This table gives calculated values of the lattice parameter a and density for 16 crystals of space group P3m1 that contain nitrogen. The calculations were carried out with RPBE in VASP.

```
crystal     a (Å)  density (g/cm³)
HfV5CN5    2.8700             7.43
AlBN2      2.8878             3.22
Ti2NbW3N6  2.8949            11.04
HfTi2W3N6  2.9145            11.98
ZrNb2V3N6  2.9498             6.98
TiWN       3.0210            10.91
TiMoN      3.0374             6.98
TiNbN      3.0667             6.45
MgSiN2     3.1294             2.95
ZrHfAlN3   3.1340             8.46
ZrHfCrN3   3.1895             9.10
GaAlN2     3.1932             4.54
ZrHfWN3    3.2040            11.98
MgSiSbN    3.8241             3.77
CdGeAsN    3.8585             5.41
CdGeBiN    4.0856             6.67
```

In this table, the lattice parameter a and the density show no clear relation to each other. These calculations say nothing about whether every crystal listed can actually be made, and some exist only on paper.